# Summary of minimum optical phonon frequency, maximum zone-centre phonon frequency without LO shift, mean nearest-neighbour distance and formation energy for crystals of space group R3m

We calculated the minimum optical phonon frequency, maximum zone-centre phonon frequency without LO shift, mean nearest-neighbour distance and formation energy of 10 crystals of space group R3m with PET-OMAD-S, using UPET, and the results are given below.

```
crystal     min. optical phonon at Γ (cm⁻¹)  max. phonon at Γ, no LO shift (cm⁻¹)  mean nearest-neighbour distance (Å)  formation energy (eV/atom)
MgPbTeSe                                 65                                   198                                2.908                      -0.714
GeSnSeS                                  69                                   219                                2.717                      -0.350
LaZnGaPt                                 95                                   197                                2.688                      -0.740
In4Sb2AsP                                28                                   296                                2.664                      -0.099
HgCdSe2                                  25                                   180                                2.640                      -0.380
GaIn4As5                                 31                                   244                                2.581                      -0.203
Al2In2Sb3N                             -158                                   701                                2.451                       0.094
Si7Sn3                                   33                                   463                                2.415                       0.125
Ga3B2Sb2P3                               35                                   688                                2.241                       0.020
HfTi4CN4                                107                                   670                                2.132                      -1.762
```

As a tendency, crystals with a larger mean nearest-neighbour distance showed a lower maximum zone-centre phonon frequency without LO shift. A counterexample was GeSnSeS compared with HgCdSe2. Its mean nearest-neighbour distance of 2.717 Å exceeded the 2.640 Å of HgCdSe2, but its maximum zone-centre phonon frequency without LO shift of 219 cm⁻¹ was higher than the 180 cm⁻¹ of HgCdSe2. Al2In2Sb3N and HfTi4CN4 likewise departed from the tendency. With 2.451 Å, Al2In2Sb3N had a larger mean nearest-neighbour distance than HfTi4CN4, which had 2.132 Å, but the maximum zone-centre phonon frequency without LO shift of Al2In2Sb3N (701 cm⁻¹) was higher than that of HfTi4CN4 (670 cm⁻¹). For mean nearest-neighbour distance, the extremes were MgPbTeSe at 2.908 Å and HfTi4CN4 at 2.132 Å. Any negative value in the table of phonon frequencies represented an imaginary frequency and showed that the structure was unstable in this form.